# Computed formation energy and lattice parameter a for a set of crystals of space group P-62m that contain copper

This data set lists the formation energy and lattice parameter a of 7 crystals of space group P-62m that contain copper, all calculated with SevenNet-0 in SevenNet 0.13.0.

| crystal | formation energy (eV/atom) | a (Å) |
|---|---|---|
| ZnCuSi | 0.05 | 6.2795 |
| CaCuSi | -0.29 | 6.6529 |
| Zr3Ga2Cu4 | -0.33 | 6.4540 |
| Zr3Cu4Pb2 | -0.06 | 6.7916 |
| ScCuGe | -0.69 | 6.5349 |
| ScCuSi | -0.69 | 6.4121 |
| LiCuSi | -0.14 | 6.0390 |

No clear trend connects the formation energy with the lattice parameter a here. Splitting the table into the 4 crystals that contain silicon and all others gives mean lattice parameters a of 6.3459 Å and 6.5935 Å, respectively. The lattice parameter a ranges from 6.0390 Å for LiCuSi up to 6.7916 Å for Zr3Cu4Pb2.